**The electron affinity, ionisation energy and band gap of films that contain gallium**

The following table gives the calculated electron affinity, ionisation energy and band gap of 15 films that contain gallium. The calculations were carried out with HSE06@PBE in GPAW 26.7.0. Relaxation of the crystal structures had been carried out with PBEsol before the present calculations were made.

```
crystal              crystal structure                    film  electron affinity (eV)  ionisation energy (eV)  band gap (eV)
GaAlP2(110)                      I-42d                   9.6 Å                     4.3                    5.98          1.660
Ga3As2N(10-10)                       –  10 Å, N at the surface                     4.7                    5.18          0.484
GaAs(110)                            –  8 Å, As at the surface                     3.7                    5.34          1.673
AlGaInAs3(100)                    Imm2                   8.2 Å                     3.8                    5.34          1.591
Ga2InAs2P(100)                   I-4m2                   8.1 Å                     3.7                    5.26          1.526
AlGaIn2P4(010)                      Cm                   8.0 Å                     3.5                    5.92          2.399
AlGaS3(010)                         Cm                   7.2 Å                     3.7                    6.21          2.462
AlGa4As5(100)                     Imm2                   4.0 Å                     3.4                    5.70          2.265
Ga3NO3(0001)                    P6_3/m                   4.7 Å                     4.3                    6.45          2.134
AlGaIn2O6(11-20)                   R-3                  10.5 Å                     4.9                    7.88          3.007
GaAlAs2(11-20)                     R3m                  10.1 Å                     4.1                    5.49          1.352
Al4Ga2Bi3Sb3(11-20)                  –  9 Å, Bi at the surface                     3.6                    4.59          1.003
Ga2SeS(100)                     Pmn2_1                   7.5 Å                     4.2                    6.26          2.073
GaInN2(100)                     Pmn2_1                  10.0 Å                     4.4                    6.22          1.824
AlGaInP3(010)                     Imm2                   9.9 Å                     4.1                    5.76          1.618
```

The ionisation energy ranges from 4.59 eV for Al4Ga2Bi3Sb3(11-20) to 7.88 eV for AlGaIn2O6(11-20). The band gap tends to be larger where the ionisation energy is higher.

Comparison of GaAlP2(110) with AlGa4As5(100) shows a departure from this pattern. The ionisation energy of GaAlP2(110) is higher (5.98 eV compared with 5.70 eV), whereas its band gap is smaller (1.660 eV compared with 2.265 eV). Ga3NO3(0001) and AlGaS3(010) constitute a further case in which the tendency is not obeyed. Despite the higher ionisation energy of Ga3NO3(0001) (6.45 eV, as against 6.21 eV), the band gap calculated for Ga3NO3(0001), 2.134 eV, is smaller than the 2.462 eV of AlGaS3(010).